A table of formation energy, minimum direct gap and mean nearest-neighbour distance for crystals that contain chlorine

Here we look at 10 crystals that contain chlorine. Their formation energy, minimum direct gap and mean nearest-neighbour distance, given in the table, come from calculations with PBEsol+D3(BJ) carried out in GPAW.

```
crystal     structure  formation energy (eV/atom)  minimum direct gap (eV)  mean nearest-neighbour distance (Å)
Mg2PCl            R3m                     −0.8300                     0.23                                2.442
CsBa2PCl2       P-6m2                     −1.8016                     1.28                                3.223
Al2Se2BrCl       Pmm2                     −1.1074                     1.33                                2.447
LiICl2           R-3m                     −0.9616                     1.88                                2.349
Li6NCl3         P-3m1                     −1.3858                     2.17                                2.229
CsICl2           R-3m                     −1.4539                     2.38                                2.773
NaInCl4          R-3m                     −1.3455                     2.49                                2.621
Na2BrCl          R-3m                     −1.8925                     4.35                                2.802
Cs2BrCl          R-3m                     −2.1013                     4.65                                3.433
CsCl        rock salt                     −2.1525                     5.10                                3.388
```

The minimum direct gap is largest for CsCl, at 5.10 eV, and smallest for Mg2PCl, at 0.23 eV. As a rule, though not without exceptions, a higher formation energy goes together with a smaller minimum direct gap in this table. NaInCl4 and CsBa2PCl2 go against this tendency. NaInCl4 has the higher formation energy (−1.3455 eV/atom against −1.8016 eV/atom), yet its minimum direct gap is larger: 2.49 eV against 1.28 eV.